Calculated maximum atomic spin moment, mean nearest-neighbour distance and band gap of crystals of space group Cm that contain oxygen

The following table holds calculated maximum atomic spin moment, mean nearest-neighbour distance and band gap for 11 crystals of space group Cm that contain oxygen. The calculations used PBE and were run in VASP.

| crystal | max. spin moment of an atom (μB) | mean nearest-neighbour distance (Å) | band gap (eV) |
|---|---|---|---|
| GdSc3O6 | 6.762 | 2.04 | 3.6 |
| Hf3VO8 | 0.987 | 1.94 | 0.7 |
| NaLiTiCoO4 | 2.541 | 2.04 | 0.2 |
| Y3TiO6 | 0.442 | 2.10 | 0.0 |
| CdCuSeSO8 | 0.636 | 1.67 | 0.0 |
| MnFeSO | 4.147 | 2.02 | 0.0 |
| Mn2ZnCd3O6 | 4.259 | 2.07 | 0.0 |
| ZnCuSn2O6 | 0.596 | 2.00 | 0.0 |
| Ta2MnFeO8 | 3.845 | 1.91 | 0.0 |
| Mg2CdCu3O6 | 0.568 | 1.99 | 0.0 |
| Ca2Ir2SO5 | 0.532 | 2.14 | 0.0 |

Of the crystals in the table, Ca2Ir2SO5 has the largest mean nearest-neighbour distance, 2.14 Å, and CdCuSeSO8 the smallest mean nearest-neighbour distance, 1.67 Å. Between maximum atomic spin moment and mean nearest-neighbour distance, the values in the table reveal no clear connection.